**Table: density, band gap and effective hole mass of crystals of space group P3m1**

Calculated density, band gap and effective hole mass for 12 crystals of space group P3m1 are tabulated here. Method: LAK, program: VASP.

```
crystal	density (g/cm³)	band gap (eV)	hole mass (mₑ)
BaTiO3	5.4	2.361	3.38
ScAlN2	3.3	3.629	3.18
TiSiC2	3.5	1.336	1.78
BaTiS3	3.8	0.942	1.04
LuScO3	7.2	4.165	0.90
BaTiTe3	5.3	0.442	0.84
ScInBN3	5.8	1.785	0.66
InAlN2	5.3	1.625	0.55
MgZn2SeS2	3.7	2.559	0.46
CsKSn2P2	4.0	1.042	0.45
Al2InP3	3.2	2.015	0.37
Al2InAs3	4.3	1.546	0.24
```

The density ranges from 3.2 g/cm³ for Al2InP3 to 7.2 g/cm³ for LuScO3. Knowing the density of a crystal here says little about its effective hole mass. Crystals that contain scandium, 3 in all, show a mean density of 5.4 g/cm³. For the others the mean is 4.3 g/cm³. For BaTiO3 and InAlN2 the density is close, 5.4 g/cm³ against 5.3 g/cm³, while the effective hole mass clearly differs, 3.38 mₑ against 0.55 mₑ.